# Point defects in crystals that contain silicon compared by distance to the site's neighbours and maximum gap near the Fermi level

In this section we look at 12 point defects in crystals that contain silicon, whose distance to the site's neighbours and maximum gap near the Fermi level were calculated with r2SCAN+D3(BJ) in the unnamed code and are given in the table below.

```
crystal,crystal structure,defect,mean distance to neighbours (Å),max. gap near the Fermi level (eV)
Si2SnC3,Cm,"Al-doped, cell of 24 atoms",2.020,1.26
ZnSiP2,I-42d,25% Sn,2.468,1.53
Si2GeN4,Imma,"S-doped, cell of 28 atoms",2.206,1.55
SiC,wurtzite,"Li-doped, cell of 72 atoms",2.079,1.58
ScSiSe3,–,"Ge-doped, sheet, cell of 40 atoms",2.350,1.59
SiSe2,Ibam,"Bi-doped, cell of 48 atoms",2.813,2.01
Cd2SiGeO6,R3,"Sb-doped, cell of 40 atoms",2.004,2.27
BeAg2SiS4,I-4,"Ga-doped, cell of 40 atoms",2.263,2.73
In2Si2O7,Fd-3m,"H-doped, cell of 44 atoms",2.003,2.90
TiSiO4,P-6m2,"Al-doped, cell of 36 atoms",1.735,4.24
Si3N4,P6_3/m,"O-doped, cell of 42 atoms",1.794,4.80
SiO2,P4_2/mnm,"Be-doped, cell of 48 atoms",1.810,6.71
```

In most cases, a crystal with a larger maximum gap near the Fermi level has a smaller distance to the site's neighbours, though this should be read as a tendency rather than a strict rule. The tendency does not hold for Bi-doped SiSe2 and Al-doped Si2SnC3. With a larger maximum gap near the Fermi level (2.01 eV against 1.26 eV), Bi-doped SiSe2 still has a larger distance to the site's neighbours (2.813 Å against 2.020 Å). The 4 crystals that contain oxygen have a mean distance to the site's neighbours of 1.888 Å, while the remaining ones average 2.249 Å. In the table, Bi-doped SiSe2 has the largest distance to the site's neighbours and Al-doped TiSiO4 the smallest, with values of 2.813 Å and 1.735 Å respectively.